## Table of defect formation energy, outward shift of the neighbours and maximum shift of a host atom for point defects in crystals that contain nitrogen

This entry holds the defect formation energy, outward shift of the neighbours and maximum shift of a host atom of 13 point defects in crystals that contain nitrogen, as calculated with PET-OMat-S in UPET.

| crystal | crystal structure | defect | defect formation energy (eV) | mean outward shift of neighbours (Å) | max. shift of a host atom (Å) |
|---|---|---|---|---|---|
| YSc2InN4 | I-4m2 | N vacancy (next to 1 In, 3 Sc and 2 Y), cell of 31 atoms | 2.73 | 0.024 | 0.299 |
| Sc4InN5 | C2/m | Sc vacancy (site 1 of 2), cell of 29 atoms | 8.84 | 0.155 | 0.163 |
| SiGe5N8 | Pm | Ge vacancy (site 2 of 5), cell of 27 atoms | 8.86 | 0.021 | 0.132 |
| Al4PN3 | Pm | Al vacancy (site 1 of 4), +1.5% biaxial strain in the (001) plane, cell of 31 atoms | 2.81 | 0.258 | 0.569 |
| ScInN2 | Cm | N vacancy (site 3 of 6), cell of 35 atoms | 1.83 | −0.054 | 0.154 |
| Al3PN2 | P3m1 | Al vacancy (site 3 of 6), cell of 35 atoms | 5.14 | 0.408 | 0.416 |
| Nb2CN | Pmm2 | Nb vacancy (next to 4 C and 2 N), cell of 31 atoms | 5.06 | 0.151 | 0.168 |
| ScAl3Ga2N6 | C2/m | N vacancy (site 2 of 2), cell of 35 atoms | 3.23 | −0.017 | 0.287 |
| Ti3Al2MoN2 | P3m1 | Mo vacancy, cell of 31 atoms | 1.69 | −0.028 | 0.075 |
| Al2GaIn3N6 | Cm | Al vacancy, cell of 35 atoms | 8.35 | 0.360 | 0.451 |
| TaN | WC type | N vacancy, −1% biaxial strain in the (0001) plane, cell of 35 atoms | 1.37 | 0.000 | 0.025 |
| TaMo3N4 | P-3m1 | Ta vacancy, cell of 31 atoms | 0.68 | 0.021 | 0.082 |
| ZrHfTi2N4 | Pmmm | Zr vacancy, cell of 31 atoms | 3.18 | 0.005 | 0.101 |

The Al vacancy in Al4PN3 has the largest maximum shift of a host atom here, at 0.569 Å, and the N vacancy in TaN the smallest, at 0.025 Å. Crystals with a larger outward shift of the neighbours tend to have a larger maximum shift of a host atom as well, though not in every case.

For the Ge vacancy in SiGe5N8 and the N vacancy in ScAl3Ga2N6 the order is different: the Ge vacancy in SiGe5N8 has the larger outward shift of the neighbours (0.021 Å versus −0.017 Å), while its maximum shift of a host atom (0.132 Å) is smaller than that of the N vacancy in ScAl3Ga2N6 (0.287 Å). The 5 crystals that contain aluminium have a mean maximum shift of a host atom of 0.360 Å, the others one of 0.141 Å.